### Crystals that contain fluorine and their band gaps

For 8 crystals that contain fluorine, we calculated the band gaps with PBE, running GPAW. Here is what came out. Unlike the other columns, the mean atomic mass comes straight from the formula rather than from the calculations.

```
crystal	structure	mean atomic mass (u)	band gap (eV)
MgF2	Imma	21	6.4
Rb3NaMg4F12	Im-3m	30	6.7
ZnF2	rutile	34	3.5
Mg3PbF8	Cmmm	36	3.7
BaSnF4	P2_1	55	4.0
HfNF	P-1	70	2.9
La2AsClF2	P4mm	71	0.3
PbClF	P6_3/mmc	87	3.5
```

As a rough rule here, the higher the mean atomic mass, the smaller the band gap. The trend does not hold for BaSnF4 compared with ZnF2. With 55 u against 34 u, BaSnF4 has the higher mean atomic mass, but its band gap of 4.0 eV is larger than that of ZnF2, which is 3.5 eV. HfNF and La2AsClF2 have almost the same mean atomic mass (70 u and 71 u), but their band gap differs clearly, 2.9 eV against 0.3 eV. For the 3 crystals that contain magnesium, the band gap comes to 5.6 eV on average, against 2.8 eV for the remaining ones. The band gap ranges from 0.3 eV for La2AsClF2 up to 6.7 eV for Rb3NaMg4F12.

Keep in mind that PBE usually gives band gaps below the measured values.